**Calculated minimum direct gaps of crystals that contain nitrogen**

Below are the minimum direct gaps of 11 crystals that contain nitrogen. The values come from WC calculations done in SIESTA, not from measurement. All structures were first relaxed with PBEsol and then used as they were. The column with the mean atomic mass needs no calculation, since the formula fixes it.

```
crystal    structure  minimum direct gap (eV)  mean atomic mass (u)
Si3N4         P6_3/m                     4.30                 20.04
ScInN2          R-3m                     2.55                 46.95
GaN         wurtzite                     1.96                 41.87
ScAl2InN4       P2/m                     1.85                 33.72
Sc3AlN4        P-6m2                     1.59                 27.23
Sc3In2N5        C2/m                     1.47                 43.45
Ga2InN3       Cmc2_1                     1.09                 49.38
LaTaN2O         Fmmm                     0.77                 72.77
Ga2InN3         P3m1                     0.51                 49.38
AlIn3N4         P3m1                     0.35                 53.43
YScGaInN4       P2/m                     0.23                 46.80
```

In most cases, the crystal with the higher mean atomic mass has the smaller minimum direct gap. Compare ScInN2 and Sc3AlN4: ScInN2 has a higher mean atomic mass, 46.95 u against 27.23 u, and still its minimum direct gap of 2.55 eV is larger than the 1.59 eV of Sc3AlN4. The minimum direct gap ranges from 0.23 eV for YScGaInN4 to 4.30 eV for Si3N4. Although the mean atomic mass of ScInN2 (46.95 u) is close to that of YScGaInN4 (46.80 u), their minimum direct gap differs clearly, 2.55 eV for ScInN2 and 0.23 eV for YScGaInN4.